The table below lists the Fermi velocity, density, mean nearest-neighbour distance and density of states near the Fermi level of 7 crystals of three elements. All values were calculated with PBE in GPAW.

```
crystal	structure	mean Fermi velocity (×10⁵ m/s)	density (g/cm³)	mean nearest-neighbour distance (Å)	DOS within 0.2 eV of the Fermi level (states/eV per atom)
GaAuTe2	R-3m	8.26	8.7	2.916	0.520
Li2InRh	F-43m	7.33	6.1	2.738	0.372
Ta2SiN	P4/mmm	6.32	12.0	2.399	0.528
HgPtAs2	R3m	6.08	8.9	2.473	0.532
ScAgSe2	P4/mmm	5.08	6.0	2.753	0.336
TaCoRu2	P4/mmm	3.76	13.2	2.700	1.154
FeMoP2	P-3m1	2.90	6.7	2.320	0.657
```

I found that a higher density of states near the Fermi level usually went together with a higher density. This did not hold for FeMoP2 and Ta2SiN. The density of states near the Fermi level of FeMoP2 was higher, 0.657 states/eV per atom against 0.528 states/eV per atom, yet its density was lower, 6.7 g/cm³ against 12.0 g/cm³. For GaAuTe2 and Ta2SiN, the density of states near the Fermi level was nearly equal, 0.520 states/eV per atom against 0.528 states/eV per atom, yet the density differed clearly, 8.7 g/cm³ against 12.0 g/cm³.